# Results for films that contain cobalt: net spin moment per atom, density of states near the Fermi level and surface energy

Listed below are 16 films that contain cobalt together with their net spin moment per atom, density of states near the Fermi level and surface energy. Each value comes from a calculation with PBE in Quantum ESPRESSO.

```
crystal,crystal structure,film,net moment per atom (μB),DOS within 0.2 eV of the Fermi level (states/eV per atom),surface energy (J/m²)
LaCoSi(100),P4/nmm,10.1 Å,0.0,0.56,1.123
Zr2VCoH6(010),Amm2,3.6 Å,0.2,0.48,1.397
TiCoCu2(110),Pmmm,6.5 Å,0.2,0.97,1.649
LiCoO2(110),P4/mmm,8.3 Å,0.6,0.51,0.230
CoNiF4(010),Cmmm,6.7 Å,0.8,0.68,0.439
CoNiCu(11-20),P3m1,5.0 Å,0.9,1.17,2.073
Co3Cu2(001),Immm,12.6 Å,1.0,1.01,1.724
CoNiPt(010),Imm2,9.1 Å,1.0,1.30,2.234
MnCoGe(11-20),P6_3/mmc,6.1 Å,1.3,0.90,1.622
Co3Ir2(001),Immm,6.5 Å,1.3,1.57,2.714
CoRh(11-20),WC type,5.3 Å,1.5,1.27,2.331
FeCoNi(100),I4mm,5.0 Å,1.8,1.28,2.361
Fe2Co2NiPt(110),P4/mmm,6.1 Å,1.8,0.92,1.961
Fe2CoCu(110),Pmmm,4.2 Å,1.9,1.16,1.921
Fe3Co2Ni(100),Cmmm,5.8 Å,2.2,0.95,2.229
FeCo(010),P2_1/m,4.0 Å,2.3,0.95,2.255
```

In most cases, a higher surface energy goes together with a higher density of states near the Fermi level. Comparing FeCo(010) with Fe2CoCu(110) shows an exception. The surface energy of FeCo(010) is higher (2.255 J/m² against 1.921 J/m²), while its density of states near the Fermi level is lower (0.95 states/eV per atom against 1.16 states/eV per atom).